## Shear modulus, Poisson's ratio, transverse speed of sound and bulk modulus of crystals of space group P2/m that contain oxygen

The shear modulus, Poisson's ratio, transverse speed of sound and bulk modulus shown below were not measured but calculated, with MACE-MPA-0 in MACE 0.3.16, for 9 crystals of space group P2/m that contain oxygen.

| crystal | shear modulus (GPa) | Poisson's ratio | transverse speed of sound (km/s) | bulk modulus (GPa) |
|---|---|---|---|---|
| HfCd4SiO8 | 47 | 0.349 | 2.50 | 139 |
| ScAlCu2O4 | 58 | 0.326 | 3.53 | 148 |
| Zr3GeO8 | 84 | 0.309 | 3.98 | 191 |
| Y4SbClO4 | 35 | 0.295 | 2.60 | 73 |
| Hf3GeO8 | 99 | 0.288 | 3.41 | 200 |
| Ca4SnPbO8 | 55 | 0.287 | 3.25 | 112 |
| SiSn3O8 | 99 | 0.285 | 3.98 | 196 |
| Ti3GeO8 | 104 | 0.272 | 4.79 | 194 |
| SiGe2SnO8 | 124 | 0.255 | 4.62 | 212 |

If we sort the table by bulk modulus, SiGe2SnO8 comes out on top with 212 GPa, and Y4SbClO4 sits at the bottom with 73 GPa. As a rule of thumb for this table, a higher bulk modulus mostly comes with a higher shear modulus, even if not every pair of crystals follows it.

The comparison of Hf3GeO8 with Ti3GeO8 goes against the trend. Although Hf3GeO8 has the higher bulk modulus of the two, 200 GPa rather than 194 GPa, its shear modulus is lower: 99 GPa against 104 GPa. In Ti3GeO8 194 GPa, Zr3GeO8 191 GPa, Hf3GeO8 200 GPa, one element is exchanged for the next member of its group, yet the bulk modulus follows no single direction along the series. The mean bulk modulus is 199 GPa for the 4 crystals that contain germanium and 134 GPa for the crystals that remain. A calculation of this kind does not reveal whether each crystal can be made in practice, and some of the crystals here exist only on paper.